Table: formation energy and mean nearest-neighbour distance of crystals of space group I4mm

Calculations with MACE-MPA-0+D3(BJ) in MACE gave the formation energy and mean nearest-neighbour distance listed here. The table holds 9 crystals of space group I4mm. Unlike the other columns, the mean atomic mass is not computed. The formula gives it.

| crystal | formation energy (eV/atom) | mean nearest-neighbour distance (Å) | mean atomic mass (u) |
|---|---|---|---|
| BaBiBrO2 | -2.1117 | 2.564 | 92 |
| ScBiSO2 | -2.1399 | 2.326 | 64 |
| Sr3HfTiO7 | -3.4129 | 2.135 | 50 |
| KLiTa2Al2Bi2O12 | -2.5577 | 2.032 | 54 |
| Y2Bi3SbBr2O8 | -2.2715 | 2.364 | 76 |
| BaSrZr2O6 | -3.4486 | 2.237 | 50 |
| HfSnPb2O6 | -2.2139 | 2.156 | 81 |
| Sr2CaHf2O7 | -3.4942 | 2.161 | 57 |
| BaSrTi2O6 | -3.3469 | 2.089 | 42 |

Formation energy and mean atomic mass tend to go together. Where the formation energy is higher, the mean atomic mass is usually higher too. The tendency does not hold for BaSrTi2O6 and Sr2CaHf2O7. The formation energy is -3.3469 eV/atom for BaSrTi2O6 and -3.4942 eV/atom for Sr2CaHf2O7. The mean atomic mass is 42 u for BaSrTi2O6 and 57 u for Sr2CaHf2O7, so lower for BaSrTi2O6.

BaBiBrO2 and ScBiSO2 have nearly the same formation energy: -2.1117 eV/atom and -2.1399 eV/atom. Their mean atomic mass differs clearly: 92 u against 64 u. 4 crystals here contain strontium. Their mean formation energy is -3.4257 eV/atom. For the others, it is -2.2589 eV/atom. The formation energy ranges from -3.4942 eV/atom for Sr2CaHf2O7 to -2.1117 eV/atom for BaBiBrO2.